**The formation energy, volume per atom and band gap of crystals that contain germanium**

This table gathers formation energy, volume per atom and band gap for 6 crystals that contain germanium. All of them came from HSE06+D3(BJ) calculations run in the unnamed plane-wave code.

| crystal | formation energy (eV/atom) | volume per atom (Å³) | band gap (eV) |
|---|---|---|---|
| SiGeO4 (I4_1/a) | -2.1447 | 10.9 | 5.548 |
| Si3GeS8 (I-42m) | -0.7314 | 20.4 | 2.362 |
| SiGe3S8 (I-42m) | -0.5721 | 21.1 | 2.301 |
| SiGeS4 (I4_1/a) | -0.6557 | 20.7 | 2.278 |
| Zn2SiGeSe6 (R3) | -0.4056 | 20.7 | 1.020 |
| ZnGeSe3 (R-3) | -0.3356 | 21.2 | 0.632 |

Among these crystals, ZnGeSe3 had the highest formation energy, at -0.3356 eV/atom, and SiGeO4 the lowest, at -2.1447 eV/atom. The band gap and the formation energy tended to move in opposite directions in this table. A counterexample came from SiGe3S8 and SiGeS4: with 2.301 eV the band gap of SiGe3S8 was larger than the 2.278 eV of SiGeS4, but its formation energy of -0.5721 eV/atom was higher than -0.6557 eV/atom.